# Calculated volume per atom and band gap of crystals of three elements

For 9 crystals of three elements, volume per atom and band gap were computed at the r2SCAN+rVV10 level using the unnamed code and are summarized in the table. The mean atomic masses listed are formula-based values, not calculation results.

```
crystal                    volume per atom (Å³)  band gap (eV)  mean atomic mass (u)
AlNi2Ge (P4/mmm)                          11.81            0.0                  54.2
SrTiO3 (cubic perovskite)                 11.84            2.3                  36.7
Co3NiSi8 (C2/m)                           12.51            0.0                  38.3
Nb3MoS8 (Imm2)                            19.33            0.0                  52.6
PdSeS (P2_1/c)                            20.55            0.2                  72.5
GaBAs2 (P-6m2)                            22.77            0.3                  57.6
SiPbS4 (P-4m2)                            23.83            0.9                  60.6
SnPb2Se3 (P-3m1)                          28.24            0.2                 128.3
MgZnTe2 (I-42d)                           30.70            2.4                  86.2
```

- The volume per atom ranges from 11.81 Å³ for AlNi2Ge to 30.70 Å³ for MgZnTe2.
- Crystals with a higher mean atomic mass tend to have a larger volume per atom.
- Compared with Co3NiSi8, AlNi2Ge has a higher mean atomic mass (54.2 u against 38.3 u), while its volume per atom is smaller (11.81 Å³ against 12.51 Å³).